### Computed mean nearest-neighbour distance and density of selected crystals that contain chlorine

We report calculated mean nearest-neighbour distance and density for 15 crystals that contain chlorine. Calculations used SevenNet-0 in SevenNet 0.13.0. The mean atomic mass column is obtained from composition alone, not from the calculations.

| crystal | mean atomic mass (u) | mean nearest-neighbour distance (Å) | density (g/cm³) |
|---|---|---|---|
| Na2ClF (P4/mmm) | 25.11 | 2.63 | 2.2 |
| Cs2Pb2BrCl5 (I4/mmm) | 93.74 | 3.12 | 4.0 |
| Rb2ClF (P4/mmm) | 56.35 | 3.14 | 3.0 |
| K2CuPbCl6 (Fm-3m) | 56.16 | 2.74 | 3.2 |
| CuCl (zinc blende) | 49.50 | 2.34 | 4.1 |
| Cs2CdPbBr5Cl (Pmmm) | 102.04 | 3.03 | 4.4 |
| CsClO4 (F-43m) | 38.73 | 1.79 | 3.0 |
| Rb2YAuCl6 (Fm-3m) | 66.95 | 2.89 | 3.5 |
| LuYPCl (R3m) | 82.58 | 2.74 | 6.1 |
| Li2ClF (P3m1) | 17.08 | 2.03 | 1.8 |
| InAgPCl (P-6m2) | 72.28 | 2.73 | 4.5 |
| Pb2NCl (R-3m) | 115.96 | 2.75 | 8.2 |
| Ca6As2Br3Cl3 (P4mm) | 52.60 | 2.88 | 3.0 |
| Cs2ScAgCl6 (Fm-3m) | 63.13 | 2.79 | 3.5 |
| Li8ICl7 (Fm-3m) | 26.91 | 2.58 | 2.5 |

In most cases the mean atomic mass is higher where the mean nearest-neighbour distance is larger. For Rb2ClF and Pb2NCl the trend does not hold: Rb2ClF has the larger mean nearest-neighbour distance (3.14 Å, 2.75 Å for Pb2NCl), and its mean atomic mass of 56.35 u is lower than the 115.96 u of Pb2NCl. For K2CuPbCl6 and Pb2NCl, mean nearest-neighbour distance agrees closely (2.74 Å against 2.75 Å), but mean atomic mass does not (56.16 u against 115.96 u). The largest mean nearest-neighbour distance is found for Rb2ClF, the smallest mean nearest-neighbour distance for CsClO4.